### Table of band gaps for crystals of four elements

This entry holds the band gaps of 10 crystals of four elements, as calculated with WC in Elk 10.4.9. These calculations start from structures relaxed earlier with HSE06. The mean atomic masses were worked out from the formulas alone. These results say nothing about whether every one of these crystals can actually be made, and some are known only from calculations.

\begin{tabular}{lrr}
\hline
crystal & band gap (eV) & mean atomic mass (u) \\
\hline
LaYAl2O6 (P4/mmm) & 3.1 & 37.8 \\
Mg3ZnSe2S2 (Cmm2) & 2.2 & 45.0 \\
Al2CuAuS4 (I-4) & 1.1 & 55.3 \\
Mg2SiSnAs4 (I-4) & 1.0 & 61.9 \\
GaInCu2S4 (I-4) & 0.4 & 55.0 \\
YSc2InN4 (P4mm) & 0.3 & 43.7 \\
CdCu2SiTe4 (I-42m) & 0.3 & 97.2 \\
Sc2GaInN4 (P4mm) & 0.3 & 41.3 \\
CdCu2SiTe4 (Ama2) & 0.2 & 97.2 \\
Sc2AlInN4 (P4mm) & 0.2 & 36.0 \\
\hline
\end{tabular}

Sorting by mean atomic mass does not bring the band gaps into any recognisable order. Averaged over the 4 crystals that contain indium, the band gap is 0.3 eV. For the rest it is 1.3 eV.